**Films with (100) faces: band gap, electron affinity, ionisation energy and surface energy**

For 10 films with (100) faces we computed the band gap, electron affinity, ionisation energy and surface energy at the PBEsol level in VASP 6.6.1. The results are given in the following table.

```
crystal          crystal structure    film  band gap (eV)  electron affinity (eV)  ionisation energy (eV)  surface energy (J/m²)
BaIF(100)                   P4/nmm   4.6 Å           4.16                     2.3                     6.4                  0.231
Cd3Te2Se(100)                I-4m2   4.5 Å           1.78                     3.6                     5.4                  0.246
NbGaO4(100)                   C2/m   6.0 Å           3.64                     3.9                     7.6                  0.571
GaCuO2(100)                 Pna2_1  13.3 Å           0.20                     4.8                     5.0                  0.804
GeO2(100)                 P4_32_12   5.0 Å           3.42                     5.0                     8.5                  0.499
Al2GaInN4(100)                 I-4   6.8 Å           0.17                     4.6                     4.8                  2.648
AgP2(100)                   P2_1/c  11.3 Å           1.01                     3.0                     4.0                  0.413
HfO2(100)                   rutile   9.6 Å           4.18                     3.6                     7.7                  1.409
YAgTe2(100)                P-42_1m  10.4 Å           0.53                     4.7                     5.2                  0.528
Li3Al2GaO6(100)               C2/m  13.0 Å           2.46                     2.6                     5.0                  2.120
```

Crystals with a larger band gap tend to have a higher ionisation energy as well, though not in every case. For BaIF(100) against GeO2(100) it works the other way: the larger band gap belongs to BaIF(100) (4.16 eV against 3.42 eV), but the ionisation energy of BaIF(100) is lower (6.4 eV against 8.5 eV). The mean ionisation energy is 6.8 eV for the group of 5 crystals that contain oxygen, against 5.2 eV outside that group. The ionisation energy is highest for GeO2(100) (8.5 eV) and lowest for AgP2(100) (4.0 eV).